Calculated lattice parameter a, lattice parameter b and density of states near the Fermi level of crystals of space group P2/m that contain nitrogen

For 7 crystals of space group P2/m that contain nitrogen, the lattice parameter a, lattice parameter b and density of states near the Fermi level were calculated with r2SCAN using the unnamed code, and the results are given below.

| crystal | a (Å) | b (Å) | DOS within 0.2 eV of the Fermi level (states/eV per atom) |
|---|---|---|---|
| ZrNbMo2N4 | 5.065 | 2.92 | 0.31 |
| HfNbMo2N4 | 5.000 | 2.95 | 0.41 |
| WMo3N4 | 4.925 | 2.85 | 0.44 |
| SrCu2N2 | 4.089 | 3.33 | 0.63 |
| ZrHfMo2N4 | 5.080 | 2.99 | 0.30 |
| HfTiMo2N4 | 4.996 | 2.93 | 0.33 |
| WMoN | 4.991 | 2.87 | 0.53 |

In general, a higher density of states near the Fermi level goes with a smaller lattice parameter a in this table, although the relation does not hold for every pair. One deviation is found for HfNbMo2N4 and HfTiMo2N4. The density of states near the Fermi level is 0.41 states/eV per atom for HfNbMo2N4 and 0.33 states/eV per atom for HfTiMo2N4, while the lattice parameter a is 5.000 Å and 4.996 Å, so the lattice parameter a of HfNbMo2N4 is larger despite its higher density of states near the Fermi level. Of all entries, ZrHfMo2N4 has the largest lattice parameter a, at 5.080 Å, and SrCu2N2 the smallest, at 4.089 Å.